### Crystals of space group Pm that contain boron, calculated formation energies

The table lists formation energies for 10 crystals of space group Pm that contain boron, calculated with PBE in GPAW. Mean atomic masses are fixed by the formulas and need no calculation.

| crystal | formation energy (eV/atom) | mean atomic mass (u) |
|---|---|---|
| AuB3Sb3 | 0.5864 | 84.95 |
| AuB3As3 | 0.4080 | 64.88 |
| FeNi2OsB4 | -0.2188 | 50.84 |
| Fe2NiOsB4 | -0.2472 | 50.48 |
| Fe3OsB4 | -0.2511 | 50.13 |
| AuB3P3 | 0.1563 | 46.05 |
| FeCo3B4 | -0.3665 | 34.49 |
| MnFe2CoB4 | -0.3759 | 33.60 |
| Mg6Al3BS12 | -1.1846 | 28.29 |
| Al3BN4 | -1.0918 | 18.47 |

The highest formation energy belongs to AuB3Sb3 (0.5864 eV/atom), the lowest to Mg6Al3BS12 (-1.1846 eV/atom). The mean atomic mass is mostly higher where the formation energy is higher. Against this tendency, the formation energy of AuB3P3 exceeds that of Fe2NiOsB4 (0.1563 eV/atom against -0.2472 eV/atom), while its mean atomic mass is lower: 46.05 u against 50.48 u.